### Results for crystals of space group Pm: mean nearest-neighbour distance and lattice parameter b

For 12 crystals of space group Pm, the mean nearest-neighbour distance and lattice parameter b were calculated with PET-MAD-S 1.6+D3(BJ), using UPET. The results are collected in the following table.

\begin{tabular}{lrr}
\hline
crystal & mean nearest-neighbour distance (Å) & b (Å) \\
\hline
SiGe5N8 & 1.7981 & 3.039 \\
Al3InN4 & 1.9076 & 3.187 \\
WMoSe2S2 & 2.4432 & 3.239 \\
Y2AlGa3In2N8 & 1.9983 & 3.399 \\
Sn2Se3S & 2.6503 & 3.787 \\
TaNbO5 & 1.9185 & 3.846 \\
MgZn2CdS4 & 2.3599 & 3.909 \\
Bi2Sb2Se3S3 & 2.7685 & 4.035 \\
Bi4Sb4TeSe6S5 & 2.7739 & 4.060 \\
Bi3SbTe3S3 & 2.8846 & 4.170 \\
BiSbTe2Se & 2.9126 & 4.261 \\
Bi2Sb2Te5S & 2.9424 & 4.271 \\
\hline
\end{tabular}

- Of all the crystals listed, Bi2Sb2Te5S had the largest mean nearest-neighbour distance and SiGe5N8 the smallest.
- In most cases, a crystal with a larger mean nearest-neighbour distance than another also had a larger lattice parameter b.
- This did not hold for WMoSe2S2 and TaNbO5. The mean nearest-neighbour distance of WMoSe2S2 was larger (2.4432 Å against 1.9185 Å), while its lattice parameter b was smaller (3.239 Å against 3.846 Å).
- For Al3InN4 and TaNbO5, the mean nearest-neighbour distance was almost the same (1.9076 Å and 1.9185 Å), while the lattice parameter b was not (3.187 Å and 3.846 Å).